The band gaps of crystals of three elements

Below are calculated values for 8 crystals of three elements. The table gives the band gaps, computed with TASK in GPAW. The structures used here were relaxed with PBEsol before these calculations were made. The mean atomic mass is not a result of the calculations. It follows from the formula.

```
crystal      structure  mean atomic mass (u)  band gap (eV)
Al2BAs3           Imm2                    48            1.4
Hg2TeSe           P3m1                   152            0.0
HfSiC2          P6_3mc                    58            1.7
Sr2TiO4         I4/mmm                    41            2.8
HfNiSn    half-Heusler                   119            0.6
AlInO3             R3c                    38            4.0
MgZn2Te3          P3m1                    90            2.8
Al3NO3            R-3m                    20            6.3
```

- In general, a larger band gap goes with a lower mean atomic mass.
- MgZn2Te3 and Al2BAs3 break the tendency. With 2.8 eV, MgZn2Te3 has a larger band gap than Al2BAs3, which has 1.4 eV. Yet the mean atomic mass of MgZn2Te3, 90 u, is higher than that of Al2BAs3, 48 u.
- The band gap is largest for Al3NO3 (6.3 eV) and smallest for Hg2TeSe (0.0 eV).
- The mean band gap is 4.4 eV for the 3 crystals that contain oxygen, and 1.3 eV for the others.